Molybdenum-doped crystals: calculated gap between filled and empty levels and change in volume per atom

The following table gives gap between filled and empty levels and change in volume per atom for 8 molybdenum-doped crystals. The values were obtained with r2SCAN, as implemented in VASP.

| crystal | crystal structure | defect | gap between filled and empty levels (eV) | change in volume (%) |
|---|---|---|---|---|
| CaWO4 | I4_1/a | Mo-doped, cell of 24 atoms | 4.038 | -0.142 |
| Ba2ZnWO6 | Fm-3m | Mo-doped, cell of 40 atoms | 2.946 | -0.177 |
| ZnSnP2 | I-42d | Mo-doped, cell of 40 atoms | 0.818 | -0.923 |
| MgTe | wurtzite | Mo-doped, cell of 48 atoms | 0.521 | -0.035 |
| CdSb2O6 | P-31m | Mo-doped, cell of 27 atoms | 0.231 | -0.236 |
| TaNbAsP | Pc | Mo-doped, cell of 32 atoms | 0.000 | -0.610 |
| K2NbBiO6 | Fm-3m | Mo-doped, cell of 40 atoms | 0.000 | 1.161 |
| SnO2 | P4_2/mnm | Mo-doped, cell of 24 atoms | 0.000 | -0.473 |

No clear link between the change in volume per atom and the gap between filled and empty levels is apparent in these data.